# Results for crystals of space group P3m1 that contain sulfur: band gap and lattice parameter a

Calculated values of band gap and lattice parameter a for 13 crystals of space group P3m1 that contain sulfur are given below. All runs used r2SCAN in GPAW 26.7.0.

| crystal | band gap (eV) | a (Å) |
|---|---|---|
| Mg2Zn2SeS3 | 2.5 | 3.953 |
| Zn4SeS3 | 2.2 | 3.846 |
| ScAgS2 | 1.8 | 3.779 |
| MgPbS2 | 1.4 | 4.083 |
| ZnPbS2 | 1.1 | 3.889 |
| Be2Hg2SeS3 | 0.8 | 3.818 |
| HgPbSeS | 0.8 | 4.236 |
| CdHgS2 | 0.6 | 4.186 |
| Mg2Hg4Se3S3 | 0.2 | 4.239 |
| Hg6Te3Se2S | 0.0 | 4.491 |
| Hg4SeS3 | 0.0 | 4.251 |
| Hg6TeSeS4 | 0.0 | 4.305 |
| MgHg2Se2S | 0.0 | 3.951 |

A larger lattice parameter a tended to go with a smaller band gap in this table. Against this tendency, the band gap of Mg2Zn2SeS3 (2.5 eV) was larger than that of Be2Hg2SeS3 (0.8 eV), even though Mg2Zn2SeS3 had the larger lattice parameter a (3.953 Å against 3.818 Å). Averaged over the 8 crystals that contain mercury, the band gap was 0.3 eV, against 1.8 eV for the rest. These calculations did not show whether all of these crystals can be made. Some of them exist only on paper.